This entry covers 8 crystals that contain selenium. Their volume per atom and density were calculated with PBE, using GPAW 26.7.0. The mean atomic mass is given for reference. It follows from the formula alone.

| crystal | structure | volume per atom (Å³) | density (g/cm³) | mean atomic mass (u) |
|---|---|---|---|---|
| K2ZrZnSe4 | F-43m | 44.536 | 2.6 | 68.84 |
| LiGaSe2 | I-42d | 24.194 | 4.0 | 58.65 |
| MnCd2SeS2 | P3m1 | 25.706 | 4.6 | 70.47 |
| GaCuSeS | Pmm2 | 21.051 | 4.8 | 61.08 |
| LiAgSe | half-Heusler | 20.501 | 5.2 | 64.59 |
| Sn4Te3Se | P4/mmm | 31.543 | 6.2 | 117.08 |
| Zn4Hg4TeSe3S4 | P3m1 | 25.876 | 6.2 | 97.29 |
| GeBiSbSe4 | I-4m2 | 27.309 | 6.2 | 102.75 |

The volume per atom ranges from 20.501 Å³ for LiAgSe to 44.536 Å³ for K2ZrZnSe4. The mean atomic mass and the volume per atom tend to rise together. Some crystals do not follow this. LiAgSe has a higher mean atomic mass than LiGaSe2, at 64.59 u against 58.65 u. Yet its volume per atom is smaller, at 20.501 Å³ against 24.194 Å³. PBE usually gives volumes slightly larger than measured. Densities therefore come out slightly too low.